# Formation energy and density of states near the Fermi level of crystals of space group I-4m2

This page collects the calculated formation energy and density of states near the Fermi level of 7 crystals of space group I-4m2, obtained with PBEsol in ABINIT. The mean atomic mass follows from the formula alone and was not calculated.

\begin{tabular}{lrrr}
\hline
crystal & formation energy (eV/atom) & DOS within 0.2 eV of the Fermi level (states/eV per atom) & mean atomic mass (u) \\
\hline
Ge3SnPb2 & 0.206 & 0.1 & 125.2 \\
In2BSb3 & 0.291 & 0.1 & 101.0 \\
Zr2Ge2SnC & 0.027 & 0.4 & 76.4 \\
InSi & 0.364 & 0.5 & 71.5 \\
AlSb2P3 & 0.139 & 0.3 & 60.6 \\
Al2InSbN2 & -0.225 & 0.4 & 53.1 \\
TiNbO4 & -2.850 & 0.6 & 34.1 \\
\hline
\end{tabular}

Crystals with a higher mean atomic mass mostly have a lower density of states near the Fermi level. One exception is Zr2Ge2SnC compared with AlSb2P3: a higher mean atomic mass (76.4 u against 60.6 u), but a higher density of states near the Fermi level (0.4 states/eV per atom against 0.3 states/eV per atom).